# Table of volume per atom and density for crystals of space group P2_1

Calculated volume per atom and density for 9 crystals of space group P2_1. Method PBEsol, program VASP. Mean atomic mass is not a calculated result. It follows from the formula.

<table>
<tr><th>crystal</th><th>volume per atom (Å³)</th><th>mean atomic mass (u)</th><th>density (g/cm³)</th></tr>
<tr><td>SiSn</td><td>22.9</td><td>73.40</td><td>5.3</td></tr>
<tr><td>RuMoGe2</td><td>14.6</td><td>85.57</td><td>9.7</td></tr>
<tr><td>Mg2AlInP2O10</td><td>13.2</td><td>25.77</td><td>3.2</td></tr>
<tr><td>FeMoSi2</td><td>12.6</td><td>51.99</td><td>6.9</td></tr>
<tr><td>NiRuSi2</td><td>12.0</td><td>53.98</td><td>7.5</td></tr>
<tr><td>VCoSi2</td><td>11.8</td><td>41.51</td><td>5.8</td></tr>
<tr><td>Na2PHO4</td><td>11.4</td><td>17.74</td><td>2.6</td></tr>
<tr><td>SiGeSn2O8</td><td>10.3</td><td>38.84</td><td>6.2</td></tr>
<tr><td>SiAsPO7</td><td>10.1</td><td>24.60</td><td>4.0</td></tr>
</table>

In most rows a higher mean atomic mass goes with a larger volume per atom. NiRuSi2 and Mg2AlInP2O10 go against the trend. Mean atomic mass: 53.98 u and 25.77 u. Volume per atom: 12.0 Å³ and 13.2 Å³, so the volume per atom of NiRuSi2 is smaller. SiSn has the largest volume per atom in the table, 22.9 Å³. SiAsPO7 has the smallest, 10.1 Å³. Mean volume per atom: 11.2 Å³ for the 4 crystals that contain oxygen, 14.8 Å³ for the others.

The results do not establish that all these crystals can be prepared. Several may exist only on paper.